### Films with (100) faces, density of states near the Fermi level and work function

The table below lists density of states near the Fermi level and work function for 9 films with (100) faces, all calculated with LDA in VASP 6.6.1. Structures come from an earlier relaxation with PBE.

```
crystal	crystal structure	film	DOS within 0.2 eV of the Fermi level (states/eV per atom)	work function (eV)
TiSi(100)	Pnma	13.1 Å	0.571	3.23
CaMnSi(100)	P4/nmm	7.9 Å	0.731	3.44
BaNiCuAs2(100)	I-4m2	6.3 Å	0.842	3.86
TiSi2(100)	Fddd	3.6 Å	0.733	4.17
Al3In(100)	I4/mmm	10.5 Å	0.466	4.44
TiAl4(100)	C2/m	7.2 Å	0.756	4.57
Fe2CoNi(100)	Imm2	7.4 Å	1.051	4.62
Ni2B(100)	I4/mcm	7.5 Å	0.695	4.71
TaSiAs(100)	P4/nmm	7.0 Å	0.642	4.75
```

Density of states near the Fermi level and work function look unrelated in this set, at least as far as we can tell from the table. CaMnSi(100) and TiSi2(100) sit side by side in density of states near the Fermi level, at 0.731 states/eV per atom and 0.733 states/eV per atom, but come apart in work function, at 3.44 eV and 4.17 eV.